Calculations with r2SCAN in VASP gave the substitution energy and maximum atomic spin moment of 13 point defects in crystals that contain silicon, which are listed in the table.

```
crystal	crystal structure	defect	substitution energy (eV)	max. spin moment of an atom (μB)
ZrSiO4	I4_1/a	In-doped, cell of 60 atoms	6.581	0.08
SnSiO4	P-42_1m	In-doped, cell of 24 atoms	1.915	0.16
In2Si2O7	C2/m	Hg-doped, cell of 33 atoms	5.395	0.18
BeSiN2	Pna2_1	In-doped, cell of 32 atoms	6.749	0.22
Mg2SiSnO6	R3	B-doped, cell of 40 atoms	4.386	0.22
Cd2Si2As3P	C2	Ge-doped, cell of 32 atoms	1.493	0.23
ZnSiN2	Pna2_1	Ag-doped, cell of 32 atoms	3.744	0.27
SiO2	P3_221	Bi-doped, cell of 27 atoms	7.836	0.31
Al2SiO5	P-1	Ga-doped, cell of 32 atoms	5.612	0.42
WSi2	I4/mmm	Mo-doped, cell of 27 atoms	3.623	1.06
Si	diamond	Cr-doped, cell of 54 atoms	2.394	2.72
FeCo2Si	Heusler	Al-doped, cell of 32 atoms	1.829	3.12
KAlSiO4	P6_3	Fe-doped, cell of 42 atoms	6.827	3.33
```

Across the table, the substitution energy ranged from 1.493 eV for Ge-doped Cd2Si2As3P to 7.836 eV for Bi-doped SiO2. Across the entries, the maximum atomic spin moment and the substitution energy varied without a clear pattern between them. Averaged over the 7 crystals that contain oxygen, the substitution energy was 5.507 eV, against 3.305 eV for the rest.